## Results for crystals that contain palladium: net spin moment per atom and mean nearest-neighbour distance

Calculations with PBE in VASP gave the net spin moment per atom and mean nearest-neighbour distance of the 18 crystals that contain palladium listed here.

```
crystal              net moment per atom (μB)  mean nearest-neighbour distance (Å)
Mn3PdN (P-4m2)                           0.00                                2.107
Fe4Co3Pd (P4/mmm)                        2.13                                2.468
CoNi2Pd (P-6m2)                          0.84                                2.490
Ni3Pd (Pmmm)                             0.58                                2.495
FeCoPd2 (Cm)                             1.37                                2.513
Fe2CoNi3Pd2 (Pmm2)                       1.29                                2.535
Fe3Ni5PdPt3 (Pm)                         1.18                                2.538
Co3PdPt2 (P3m1)                          1.06                                2.567
Ti4CuPd (P4/mmm)                         0.27                                2.605
MnFe3CoPd3 (Pmm2)                        1.88                                2.611
Fe2CoPd (P2/m)                           1.87                                2.612
Fe2PdPt (P4mm)                           1.56                                2.616
Co2AgPd (P-6m2)                          0.97                                2.642
ScFePd (Imma)                            0.70                                2.653
MnFeNi2PdPt3 (Amm2)                      1.20                                2.669
FePd2Pt (Fmmm)                           1.00                                2.714
MnPdPtRu (Pmmm)                          0.72                                2.718
FePd9 (P-6m2)                            0.57                                2.724
```

Comparing mean nearest-neighbour distance with net spin moment per atom for these crystals gave no clear tendency in either direction. Ti4CuPd and Fe2PdPt had nearly the same mean nearest-neighbour distance (2.605 Å and 2.616 Å), but their net spin moment per atom differed clearly (0.27 μB against 1.56 μB).

The 11 crystals that contain iron had a mean net spin moment per atom of 1.34 μB, the others one of 0.63 μB. The calculated net spin moment per atom was largest for Fe4Co3Pd (2.13 μB) and smallest for Mn3PdN (0.00 μB).